Here are 8 fluorine-doped crystals with their distance to the site's neighbours and maximum gap near the Fermi level. None of these numbers were measured. They come from PBEsol calculations run in VASP 6.6.1.

| crystal | crystal structure | defect | mean distance to neighbours (Å) | max. gap near the Fermi level (eV) |
|---|---|---|---|---|
| NiO | R-3m | F-doped, cell of 28 atoms | 2.16 | 0.61 |
| Mg3BN3 | P6_3/mmc | F-doped, cell of 42 atoms | 1.98 | 1.40 |
| HfSnO4 | Cmmm | F-doped, cell of 24 atoms | 2.25 | 2.00 |
| Mg2ZnO3 | I4/mmm | F-doped, cell of 30 atoms | 2.24 | 2.18 |
| SiGeO4 | Cmmm | F-doped, cell of 24 atoms | 2.05 | 2.31 |
| VBO4 | I-4 | F-doped, cell of 24 atoms | 1.59 | 2.65 |
| MgSiO3 | C2/m | F-doped, cell of 30 atoms | 1.81 | 3.36 |
| ZrO2 | P4_2/mnm | F-doped, cell of 24 atoms | 2.28 | 3.72 |

F-doped ZrO2 has the largest distance to the site's neighbours in the table, at 2.28 Å. F-doped VBO4 has the smallest, at 1.59 Å. There is no obvious pattern between the maximum gap near the Fermi level and the distance to the site's neighbours in these data.